## Results for crystals of space group R3m: static permittivity and elastic constant C44

The values in the table come from LDA calculations in VASP and give the static permittivity and elastic constant C44 of 7 crystals of space group R3m.

| crystal | static relative permittivity | C44 (GPa) |
|---|---|---|
| RbKIBr | 5 | 14 |
| MgZnSe2 | 9 | 17 |
| Be3CdSe3S | 9 | 34 |
| Al2AsP | 11 | 39 |
| BaTiO3 | 82 | 54 |
| ScZnInO4 | 13 | 54 |
| HfSi4GeN8 | 20 | 172 |

- BaTiO3 has the highest static permittivity in the table, 82, and RbKIBr has the lowest, 5.
- In most cases, a crystal with a higher elastic constant C44 also has a higher static permittivity.
- HfSi4GeN8 and BaTiO3 go against this tendency: HfSi4GeN8 has the higher elastic constant C44 (172 GPa against 54 GPa), yet its static permittivity is lower (20 against 82).